Calculated with PET-OMat-S in UPET 0.3.1, the mean nearest-neighbour distance, shear modulus and density of 14 crystals of space group P2_1 are collected in the table below.

| crystal | mean nearest-neighbour distance (Å) | shear modulus (GPa) | density (g/cm³) |
|---|---|---|---|
| Na5YSe2S2 | 2.7631 | 9 | 2.69 |
| Ni2AsPS2 | 2.2609 | 60 | 5.36 |
| AlGaInN3 | 1.9599 | 92 | 5.58 |
| Co2SbAsS2 | 2.3372 | 80 | 6.72 |
| Pd2Sb2PCl | 2.5391 | 20 | 6.87 |
| Mn2SiGe | 2.3564 | 97 | 6.97 |
| Pd2Sb2PBr | 2.5664 | 24 | 7.24 |
| CoPdSi2 | 2.4004 | 53 | 7.31 |
| Pd2Sb2PI | 2.6067 | 25 | 7.46 |
| PdMoSi2 | 2.4860 | 66 | 7.46 |
| MnFeGe2 | 2.3925 | 75 | 8.06 |
| CrCoGe2 | 2.3939 | 74 | 8.06 |
| PdWGe2 | 2.5738 | 60 | 11.43 |
| Ir2SiGe | 2.4992 | 67 | 14.07 |

The shear modulus ranges from 9 GPa for Na5YSe2S2 to 97 GPa for Mn2SiGe. Crystals with a larger mean nearest-neighbour distance mostly have a lower shear modulus.

Compare CrCoGe2 with Ni2AsPS2: the mean nearest-neighbour distance is 2.3939 Å against 2.2609 Å, while the shear modulus is 74 GPa against 60 GPa, so CrCoGe2 has the higher shear modulus despite the larger mean nearest-neighbour distance. Another case runs against the trend. Pd2Sb2PI has a larger mean nearest-neighbour distance than Pd2Sb2PCl, 2.6067 Å against 2.5391 Å, but its shear modulus of 25 GPa is higher than the 20 GPa of Pd2Sb2PCl. With almost equal mean nearest-neighbour distances of 2.5664 Å and 2.5738 Å, the crystals Pd2Sb2PBr and PdWGe2 still differ in shear modulus, at 24 GPa and 60 GPa. Replacing one element by the next heavier one in its group raises the shear modulus each time: Pd2Sb2PCl 20 GPa, Pd2Sb2PBr 24 GPa, Pd2Sb2PI 25 GPa.